Effective electron mass, effective hole mass, band gap and density of crystals that contain rubidium

Calculations with optB88-vdW in SIESTA gave effective electron mass, effective hole mass, band gap and density for 8 crystals that contain rubidium. The results are listed below.

| crystal | electron mass (mₑ) | hole mass (mₑ) | band gap (eV) | density (g/cm³) |
|---|---|---|---|---|
| Rb2Pt3Se2S2 (Cmmm) | 0.781 | 0.8 | 0.994 | 7.00 |
| RbNaS3 (Cmc2_1) | 0.562 | 2.3 | 1.108 | 2.48 |
| RbPbI2Br (Pmmm) | 0.252 | 0.4 | 2.144 | 4.70 |
| Rb2Pt3S4 (Fmmm) | 0.859 | 0.9 | 1.213 | 6.61 |
| RbYCdN2 (P222) | 0.311 | 2.4 | 0.301 | 4.25 |
| CsRbY2Cd2N4 (P222) | 0.294 | 1.2 | 0.337 | 4.47 |
| RbKS3 (Cmc2_1) | 0.595 | 2.5 | 1.211 | 2.60 |
| Rb2Pt3Se4 (Fmmm) | 0.669 | 0.6 | 0.815 | 7.33 |

Rb2Pt3Se4 has the highest density in the table, 7.33 g/cm³. The lowest density belongs to RbNaS3, with 2.48 g/cm³. Where the density is higher, the effective hole mass is mostly smaller. Compare Rb2Pt3Se2S2 and RbPbI2Br. For Rb2Pt3Se2S2, the density is 7.00 g/cm³, for RbPbI2Br it is 4.70 g/cm³. So the density of Rb2Pt3Se2S2 is higher. But the effective hole mass of Rb2Pt3Se2S2, 0.8 mₑ, is larger than that of RbPbI2Br, 0.4 mₑ. 3 crystals contain platinum. Their mean density is 6.98 g/cm³. For the others it is 3.70 g/cm³.